### Table of volume per atom, density and formation energy for crystals that contain molybdenum

For 12 crystals that contain molybdenum, the volume per atom, density and formation energy were calculated with PBE using GPAW, and the results are collected below. The column for the mean atomic mass is taken from the formula rather than from the calculations.

| crystal | structure | mean atomic mass (u) | volume per atom (Å³) | density (g/cm³) | formation energy (eV/atom) |
|---|---|---|---|---|---|
| CrMoB4 | P-6m2 | 32 | 8.5 | 6.2 | -0.4229 |
| NbV2MoO8 | Pmmm | 35 | 11.0 | 5.3 | -2.2410 |
| RuMoN2 | P3m1 | 56 | 11.9 | 7.8 | 0.1344 |
| WMo3Si8 | Immm | 58 | 13.6 | 7.1 | -0.4492 |
| W2MoSi6 | C2/m | 70 | 13.7 | 8.5 | -0.3847 |
| W2MoO9 | P-3m1 | 51 | 14.0 | 6.0 | -2.0265 |
| Ta2MoSi6 | Immm | 70 | 14.4 | 8.0 | -0.4239 |
| Al5Mo3 | P4/mmm | 53 | 15.3 | 5.7 | -0.1238 |
| TaMo7 | P2/m | 107 | 16.0 | 11.0 | -0.0491 |
| AgMo3 | Cmmm | 99 | 16.2 | 10.1 | 0.2409 |
| TaW14Mo | I-42m | 178 | 16.5 | 18.0 | 0.0662 |
| Nb2Mo2SeS5 | Pm | 62 | 17.7 | 5.8 | -0.8900 |

TaW14Mo has the highest density in the table, at 18.0 g/cm³, and NbV2MoO8 the lowest, at 5.3 g/cm³. In general, where the mean atomic mass is higher, the density is higher too, with some exceptions. Al5Mo3 does not fit this tendency. Its mean atomic mass is higher than that of CrMoB4 (53 u against 32 u), yet its density is lower (5.7 g/cm³ against 6.2 g/cm³). Why is Al5Mo3 less dense than CrMoB4 when its atoms are heavier? Its volume per atom is larger, 15.3 Å³ against 8.5 Å³. Density equals mean atomic mass divided by volume per atom, so the extra room is enough to give Al5Mo3 the lower value. Splitting the table helps here: 3 crystals contain tantalum, with a mean density of 12.3 g/cm³, against 6.9 g/cm³ for the others.